# Minimum optical phonon frequency, mean nearest-neighbour distance and maximum zone-centre phonon frequency without LO shift of crystals that contain silicon

This table holds calculated minimum optical phonon frequency, mean nearest-neighbour distance and maximum zone-centre phonon frequency without LO shift for 19 crystals that contain silicon. The method is PBE, the program CP2K.

\begin{tabular}{lrrrr}
\hline
crystal & structure & min. optical phonon at Γ (cm⁻¹) & mean nearest-neighbour distance (Å) & max. phonon at Γ, no LO shift (cm⁻¹) \\
\hline
SiC & Pmma & 271.86 & 1.764 & 966 \\
HfSiO4 & Cmmm & 148.78 & 1.861 & 830 \\
ZrSiC2 & P-4m2 & 224.89 & 2.011 & 711 \\
Si3Ge & Fmm2 & 124.60 & 2.380 & 491 \\
Si3Ge & R3m & 96.74 & 2.384 & 485 \\
SiGe & Pmna & 72.39 & 2.402 & 481 \\
CoRu2Si6 & Immm & 153.95 & 2.321 & 430 \\
Ta2Si & I4/mcm & 104.41 & 2.606 & 422 \\
SrTiSi2 & Pmc2\_1 & 79.87 & 2.644 & 394 \\
LaRu2Si2 & I4/mmm & 118.80 & 2.575 & 384 \\
SiGe7 & Amm2 & 58.66 & 2.466 & 363 \\
Si3GeSn2 & I-4m2 & 64.71 & 2.547 & 357 \\
HfSiS & P4/nmm & 94.91 & 2.600 & 350 \\
Ta2SiGe & Pmmm & -88.13 & 2.624 & 340 \\
Ti2SiGe & C2/m & 37.58 & 2.617 & 336 \\
HfTiSi2Ge2 & F222 & 95.19 & 2.648 & 322 \\
NiSi2 & fluorite & 300.85 & 2.360 & 316 \\
TiSi2 & Immm & 200.79 & 2.641 & 303 \\
HfPtSi & half-Heusler & 179.83 & 2.637 & 263 \\
\hline
\end{tabular}

In most cases, the crystals with the larger mean nearest-neighbour distance have the lower maximum zone-centre phonon frequency without LO shift. Exceptions exist. For Ta2Si, the mean nearest-neighbour distance is 2.606 Å and the maximum zone-centre phonon frequency without LO shift 422 cm⁻¹, for NiSi2 they are 2.360 Å and 316 cm⁻¹, so the mean nearest-neighbour distance of Ta2Si is larger while its maximum zone-centre phonon frequency without LO shift is higher. The highest maximum zone-centre phonon frequency without LO shift in the table belongs to SiC, 966 cm⁻¹, the lowest to HfPtSi, 263 cm⁻¹. In this table a negative frequency stands for an imaginary one, which means the structure is not stable in this form.